Computed mean nearest-neighbour distances for crystals of space group Pm-3m

For 11 crystals of space group Pm-3m, the table gives the mean nearest-neighbour distances as obtained from r2SCAN calculations carried out with VASP. The mean atomic mass in the table is not a result of the calculations but follows directly from the chemical formula.

| crystal | mean atomic mass (u) | mean nearest-neighbour distance (Å) |
|---|---|---|
| SnPb3S4 | 108.6 | 2.9703 |
| Na4Li8HgPb3 | 60.6 | 2.9490 |
| Ba3SiO | 91.2 | 2.9250 |
| La4AsN3 | 84.1 | 2.7917 |
| K3SeF | 43.1 | 2.7589 |
| Cu3AgBr4 | 77.3 | 2.7433 |
| Y3GaC | 69.7 | 2.6285 |
| Zr3TiN4 | 47.2 | 2.2602 |
| TiTa3C4 | 79.8 | 2.2189 |
| Ti3InN4 | 39.3 | 2.1833 |
| TiAl3N4 | 23.1 | 2.0539 |

As a rule, though not always, a crystal with a higher mean atomic mass also has a larger mean nearest-neighbour distance. TiTa3C4 and K3SeF show that the rule can fail. The mean atomic mass is higher for TiTa3C4 (79.8 u) than for K3SeF (43.1 u), whereas the mean nearest-neighbour distance is smaller for TiTa3C4 (2.2189 Å) than for K3SeF (2.7589 Å). The largest mean nearest-neighbour distance in the table belongs to SnPb3S4 (2.9703 Å), the smallest to TiAl3N4 (2.0539 Å).